### Calculated maximum atomic spin moment and density of crystals that contain iron

I calculated the maximum atomic spin moment and density for 13 crystals that contain iron with PBE, using VASP 6.6.1, and list the results below.

```
crystal           max. spin moment of an atom (μB)  density (g/cm³)
Rb2KFeF6 (Fm-3m)                              4.16              3.4
FeF3 (R-3c)                                   4.22              3.5
ScTiFe2O6 (R3)                                3.85              4.6
Fe3Se2S (P3m1)                                2.77              5.0
FeNiO2 (Imma)                                 3.74              6.2
Eu3FeO (Pm-3m)                                6.52              7.3
FeCo3B4 (Pm)                                  1.02              7.3
Mn2FeCuSb2 (R3m)                              3.73              7.5
FeCoB (Fmmm)                                  1.92              7.9
CrFe2Ni (P4mm)                                2.34              8.2
MnFeCoNi2 (Pm)                                3.13              8.2
Fe5NiGeSn (Amm2)                              2.35              8.5
HfFeGe (P-62m)                                1.04             11.1
```

Where the density is higher, the maximum atomic spin moment tends to be smaller. MnFeCoNi2 and FeCo3B4 go against this: MnFeCoNi2 has the higher density of the two (8.2 g/cm³ against 7.3 g/cm³), yet its maximum atomic spin moment is larger (3.13 μB against 1.02 μB). I see the same kind of exception when comparing Eu3FeO with ScTiFe2O6. The density of Eu3FeO is higher, 7.3 g/cm³ against 4.6 g/cm³, yet the maximum atomic spin moment of Eu3FeO is larger, 6.52 μB against 3.85 μB for ScTiFe2O6. I find the largest value of density for HfFeGe, 11.1 g/cm³, and the smallest for Rb2KFeF6, 3.4 g/cm³. I cannot tell from these calculations whether every crystal listed can be made, and some are known only on paper.